## Table of formation energy and density for crystals that contain ruthenium

The formation energy and density of 10 crystals that contain ruthenium are tabulated below. I obtained them from calculations with PBEsol, carried out in the unnamed code. The mean atomic mass in the table is not a calculated result. It follows directly from the chemical formula.

| crystal | mean atomic mass (u) | formation energy (eV/atom) | density (g/cm³) |
|---|---|---|---|
| Al7Ru (Cmmm) | 36.24 | -0.1731 | 4.0 |
| Ni4Ru4Si5Ge3 (Pm) | 62.34 | -0.5141 | 7.9 |
| Mn2PtRuAs2 (Pmn2_1) | 92.64 | -0.1528 | 10.6 |
| Al5Co2Ru3 (Cmmm) | 55.60 | -0.6185 | 7.4 |
| TiAgRuW (P4mm) | 110.16 | 0.0328 | 11.8 |
| RuO2 (I4_1/amd) | 44.36 | -0.8997 | 6.2 |
| Al2Cu3Ru3 (R-3m) | 68.48 | -0.0861 | 9.0 |
| RuWO4 (P-42_1m) | 58.15 | -1.6669 | 9.0 |
| AlGaNi2Cu2Ru2 (P4mm) | 67.92 | -0.1346 | 9.3 |
| Sr2RuGeO6 (I4/m) | 44.49 | -2.0626 | 6.4 |

I find the highest density for TiAgRuW, 11.8 g/cm³, and the lowest density for Al7Ru, 4.0 g/cm³. Mean atomic mass and density broadly move together. Most crystals with a higher mean atomic mass also have a higher density.

An example against the trend: Ni4Ru4Si5Ge3 has a higher mean atomic mass than RuWO4, 62.34 u compared with 58.15 u, and still a lower density, 7.9 g/cm³ compared with 9.0 g/cm³. I attribute the lower density of Ni4Ru4Si5Ge3 to volume per atom alone. At 13.039 Å³ against 10.696 Å³ for RuWO4, the extra room more than offsets the heavier atoms.